**The electron affinity, mean nearest-neighbour distance and minimum direct gap of films that contain oxygen**

Below are calculated values for 10 films that contain oxygen. The table gives the electron affinity, mean nearest-neighbour distance and minimum direct gap, computed with r2SCAN+rVV10 in the unnamed plane-wave code.

```
crystal           crystal structure    film  electron affinity (eV)  mean nearest-neighbour distance (Å)  minimum direct gap (eV)
LaY3O6(11-20)                  P3m1   3.7 Å                     1.4                               2.1412                    3.351
Ca2SnO4(100)                   Pbam   5.7 Å                     3.6                               2.1030                    1.924
Ca2PtO4(100)                   Pbam  11.4 Å                     3.8                               2.0915                    0.758
ZrGe2O6(10-11)                P-31m  12.4 Å                     3.6                               1.8675                    3.827
CaSnO3(11-20)                   R-3   5.5 Å                     3.5                               2.0519                    2.873
AlInCu2O4(10-10)              P-3m1  13.5 Å                     4.2                               1.8832                    1.047
Ba3Sc2O6(101)                I4/mmm  12.1 Å                     1.6                               2.1917                    2.827
ScIn2Cu3O6(010)                C2/m   4.9 Å                     3.7                               1.8721                    0.954
BaSrCa2Sb2O(100)               I4mm   9.6 Å                     2.2                               2.7353                    0.414
MgNiO3(0001)                    R-3  13.5 Å                     6.5                               1.8753                    1.217
```

As a tendency, the mean nearest-neighbour distance is smaller in crystals whose electron affinity is larger. AlInCu2O4(10-10) and ZrGe2O6(10-11) go against this. AlInCu2O4(10-10) has a larger electron affinity (4.2 eV against 3.6 eV), yet its mean nearest-neighbour distance is larger (1.8832 Å against 1.8675 Å). The electron affinity ranges from 1.4 eV for LaY3O6(11-20) to 6.5 eV for MgNiO3(0001).